All band gap and mean nearest-neighbour distance values in the following table come from LDA calculations in the unnamed plane-wave code. The table covers 16 films that contain antimony.

\begin{tabular}{lrrrr}
\hline
crystal & crystal structure & film & band gap (eV) & mean nearest-neighbour distance (Å) \\
\hline
Li3Sb(11-20) & P6\_3/mmc & 9.1 Å & 0.701 & 2.62 \\
Ga2SbP(11-20) & – & 8 Å, P at the surface & 1.181 & 2.39 \\
InSb(110) & zinc blende & 18.2 Å & 0.346 & 2.78 \\
K3Sb(110) & Fm-3m & 14.5 Å & 0.380 & 3.43 \\
Ta10Sb2As3P5(010) & – & 8 Å, Sb at the surface & 0.000 & 2.53 \\
Ni3Sn2Sb2(001) & C2/m & 15.1 Å & 0.000 & 2.51 \\
Ga2SbAs(11-20) & – & 8 Å, As at the surface & 1.139 & 2.46 \\
GaInSbAs(11-20) & R3m & 6.4 Å & 0.000 & 2.54 \\
In3Sb2N(110) & – & 14 Å, N at the surface & 0.000 & 2.49 \\
In3Sb2P(110) & – & 14 Å, P at the surface & 0.277 & 2.67 \\
Al3Sb2(111) & – & 12 Å, Sb at the surface & 0.000 & 2.85 \\
In3Sb2As(110) & – & 14 Å, As at the surface & 0.385 & 2.71 \\
GaSb(110) & zinc blende & 17.1 Å & 0.382 & 2.61 \\
Ga2SbN(11-20) & – & 8 Å, N at the surface & 0.000 & 2.13 \\
ZnSb2(001) & Pa-3 & 13.1 Å & 0.000 & 2.68 \\
Al2InBSb4(11-20) & R3m & 8.4 Å & 0.558 & 2.50 \\
\hline
\end{tabular}

I find no clear connection between mean nearest-neighbour distance and band gap among these crystals. Of all entries, K3Sb(110) has the largest mean nearest-neighbour distance, at 3.43 Å, and Ga2SbN(11-20) the smallest, at 2.13 Å. Compare Ni3Sn2Sb2(001) and Al2InBSb4(11-20): almost equal in mean nearest-neighbour distance, at 2.51 Å and 2.50 Å, yet far apart in band gap, at 0.000 eV and 0.558 eV.